Calculated shear modulus and effective electron mass for crystals that contain vanadium

The table below lists 6 crystals that contain vanadium. For each crystal it gives the shear modulus and effective electron mass. All values were calculated with PBEsol in the unnamed plane-wave code.

| crystal | structure | shear modulus (GPa) | electron mass (mₑ) |
|---|---|---|---|
| LaYV2O8 | I-4 | 53.6 | 1.99 |
| TaNbV2O10 | Pm | 47.2 | 1.29 |
| LuYV2O8 | I-4 | 61.7 | 2.47 |
| NbVMn2O7 | Cm | 32.8 | 2.01 |
| TaNbV2O10 | P1 | 47.0 | 1.28 |
| Sr3V2O8 | R-3m | 36.3 | 1.99 |

Let us start with the shear modulus. LuYV2O8 has the highest shear modulus in the table, at 61.7 GPa. NbVMn2O7 has the lowest, at 32.8 GPa. The shear modulus does not rise or fall in any clear way with the effective electron mass. For these crystals, the two seem unrelated.